Results for crystals that contain cobalt: volume per atom, density and maximum atomic spin moment

Each of the 7 crystals that contain cobalt in the table has been treated with PBEsol in the unnamed code, and the volume per atom, density and maximum atomic spin moment given there are the results of these calculations.

```
crystal           volume per atom (Å³)  density (g/cm³)  max. spin moment of an atom (μB)
Co3Pd (P-6m2)                    11.64             10.1                               1.8
Co2RhW (P4/mmm)                  12.16             13.8                               0.3
HfCo (CsCl type)                 15.12             13.0                               0.6
Co6PdIr (Pmm2)                   11.61             11.7                               1.8
MgCoSn2O4 (Cm)                   14.03              5.7                               2.0
Co3Pd3Mo2 (Pmmm)                 12.94             11.0                               0.7
CoNiPd2 (R3m)                    12.73             10.8                               2.0
```

Where the density is higher, the maximum atomic spin moment is usually smaller. A comparison of Co6PdIr with Co3Pd3Mo2 runs the other way. With 11.7 g/cm³ against 11.0 g/cm³, the density of Co6PdIr is higher, while its maximum atomic spin moment, 1.8 μB against 0.7 μB, is larger. Despite an almost equal density, 11.0 g/cm³ for Co3Pd3Mo2 and 10.8 g/cm³ for CoNiPd2, the two crystals show a distinctly different maximum atomic spin moment: 0.7 μB and 2.0 μB, respectively.